Calculated density of states near the Fermi level and volume per atom are given below for 11 crystals of space group R-3m that contain nitrogen. All values were obtained with PBEsol using VASP.

```
crystal	DOS within 0.2 eV of the Fermi level (states/eV per atom)	volume per atom (Å³)
Zr2HfAl2N5	0.230	10.4
TaNbCN	0.287	10.8
ZrHfN2	0.309	11.6
HfTi2Nb2N5	0.353	10.2
HfTaNb2N4	0.374	10.7
ZrTaNb2N4	0.394	10.8
Ti4MoN5	0.420	9.4
TiTaNb2N4	0.421	10.2
NbCrN2	0.513	9.4
ZrTaV2N4	0.572	9.8
TaNb2VN4	0.581	10.0
```

The volume per atom shows no steady trend through TiTaNb2N4 10.2 Å³, ZrTaNb2N4 10.8 Å³, HfTaNb2N4 10.7 Å³, where a single element is exchanged for the next one down the group. The volume per atom and the density of states near the Fermi level tend to move in opposite directions across the table. ZrTaNb2N4 and Zr2HfAl2N5 run against this trend. The density of states near the Fermi level of ZrTaNb2N4 is higher (0.394 states/eV per atom versus 0.230 states/eV per atom), while its volume per atom is larger (10.8 Å³ versus 10.4 Å³). Among the 4 crystals that contain hafnium, the volume per atom averages 10.7 Å³. Among the remaining crystals it averages 10.1 Å³.